**Poisson's ratio, minimum optical phonon frequency, maximum zone-centre phonon frequency without LO shift and transverse speed of sound of crystals that contain oxygen**

For 12 crystals that contain oxygen, the Poisson's ratio, minimum optical phonon frequency, maximum zone-centre phonon frequency without LO shift and transverse speed of sound given below were obtained from PET-OMat-S calculations performed with UPET 0.3.1.

```
crystal           structure  Poisson's ratio  min. optical phonon at Γ (cm⁻¹)  max. phonon at Γ, no LO shift (cm⁻¹)  transverse speed of sound (km/s)
CrOsW2O12              Imm2            0.225                             34.6                                967.24                              4.05
K2WSnO6               Fm-3m            0.239                            124.0                                855.33                              4.03
TaWO5                  Amm2            0.334                             51.0                                853.29                              3.17
ScAlO3     cubic perovskite            0.246                           -257.8                                837.99                              5.55
Co2WMoO8                 P2            0.320                            109.9                                815.69                              3.01
Li3NbO4               I-42m            0.261                            245.3                                788.46                              3.29
VBi2AsO8                I-4            0.351                             69.5                                773.82                              2.45
Ti2VWO8                C2/m            0.311                           -166.1                                764.78                              3.95
TiNbPb2O6            P4/mmm            0.311                            -46.6                                588.60                              3.03
TiVO3      cubic perovskite            0.363                           -196.3                                583.99                              3.63
SrLaFe2O5            P4/mmm            0.310                             30.9                                504.26                              2.97
AuPO2                  R-3m            0.381                           -330.1                                499.67                              1.90
```

The transverse speed of sound tends to be lower where the Poisson's ratio is higher, although the trend is not strict. An exception is TiVO3: its Poisson's ratio (0.363) is higher than that of SrLaFe2O5 (0.310), yet its transverse speed of sound (3.63 km/s) is higher than that of SrLaFe2O5 (2.97 km/s). Among the crystals considered, ScAlO3 has the highest transverse speed of sound (5.55 km/s) and AuPO2 the lowest (1.90 km/s).

The table reports imaginary phonon frequencies as negative numbers. Where such a value occurs, the corresponding structure is not stable in this form.